### Crystals of space group Pmma: calculated minimum direct gaps

This table holds calculated values, not measured ones: the minimum direct gaps of 6 crystals of space group Pmma, obtained with r2SCAN+rVV10 in VASP 6.6.1. All structures come from an earlier relaxation with rev-vdW-DF2. The column for mean atomic mass needs no calculation. It follows from the formula of each crystal.

\begin{tabular}{lrr}
\hline
crystal & minimum direct gap (eV) & mean atomic mass (u) \\
\hline
WMoTe4 & 0.920 & 132 \\
WMoSe4 & 1.264 & 99 \\
WMoS4 & 1.613 & 68 \\
InAlN2 & 0.969 & 42 \\
GaAlN2 & 2.327 & 31 \\
AlBN2 & 3.067 & 16 \\
\hline
\end{tabular}

Of all the crystals here, AlBN2 has the largest minimum direct gap (3.067 eV), while WMoTe4 has the smallest (0.920 eV). On the whole, the mean atomic mass is lower where the minimum direct gap is larger, though not in every case. The tendency does not hold for WMoSe4 and InAlN2. The minimum direct gap of WMoSe4 is 1.264 eV and that of InAlN2 is 0.969 eV, but the mean atomic mass of WMoSe4, 99 u, is higher than the 42 u of InAlN2. For WMoS4 1.613 eV, WMoSe4 1.264 eV, WMoTe4 0.920 eV, where one element is replaced by the next heavier member of its group, the minimum direct gap goes down every time. Averaged over the 3 crystals that contain molybdenum, the minimum direct gap is 1.266 eV, compared with 2.121 eV for the remaining crystals.